We calculated minimum direct gap, electron affinity and ionisation energy for 13 films with (100) faces. The method was PBE, and the program was VASP. Before these calculations, the structures had been relaxed with PBEsol.

| crystal | crystal structure | film | minimum direct gap (eV) | electron affinity (eV) | ionisation energy (eV) |
|---|---|---|---|---|---|
| SiO2(100) | rutile | 10.5 Å | 4.7 | 3.88 | 8.598 |
| ZrTiO4(100) | Pmn2_1 | 5.8 Å | 4.1 | 3.41 | 7.507 |
| HfO2(100) | – | 7 Å, O at the surface | 3.8 | 2.04 | 5.762 |
| BaSrHf2O6(100) | I-42m | 11.6 Å | 3.8 | 2.09 | 5.785 |
| AlH3(100) | Pnnm | 8.1 Å | 3.0 | 2.90 | 5.510 |
| LaSbO4(100) | Pbcn | 8.1 Å | 2.5 | 4.14 | 6.665 |
| Ga2O3(100) | C2/m | 6.0 Å | 2.3 | 4.78 | 7.040 |
| InHO2(100) | Pmn2_1 | 6.6 Å | 1.9 | 4.88 | 6.693 |
| MgGeN2(100) | Pna2_1 | 5.5 Å | 1.6 | 3.36 | 4.893 |
| LaNbSi2O8(100) | I-4m2 | 3.4 Å | 1.4 | 5.28 | 6.681 |
| Si5C(100) | Imm2 | 3.5 Å | 1.4 | 4.32 | 5.188 |
| IrSbTe(100) | Pca2_1 | 6.4 Å | 0.6 | 4.36 | 4.814 |
| BaCu2S2(100) | I4/mmm | 7.7 Å | 0.5 | 3.19 | 3.720 |

Of all entries, SiO2(100) has the largest minimum direct gap (4.7 eV). BaCu2S2(100) has the smallest (0.5 eV). The ionisation energy and the minimum direct gap tend to rise together.

InHO2(100) and HfO2(100) go against the tendency. The ionisation energy is higher for InHO2(100), at 6.693 eV against 5.762 eV. Its minimum direct gap is still smaller, at 1.9 eV against 3.8 eV. A further exception is LaNbSi2O8(100) compared with AlH3(100). The ionisation energy of LaNbSi2O8(100) is higher: 6.681 eV versus 5.510 eV. Its minimum direct gap is still smaller: 1.4 eV versus 3.0 eV. For the 8 crystals that contain oxygen, the mean minimum direct gap is 3.1 eV. For the rest it is 1.4 eV.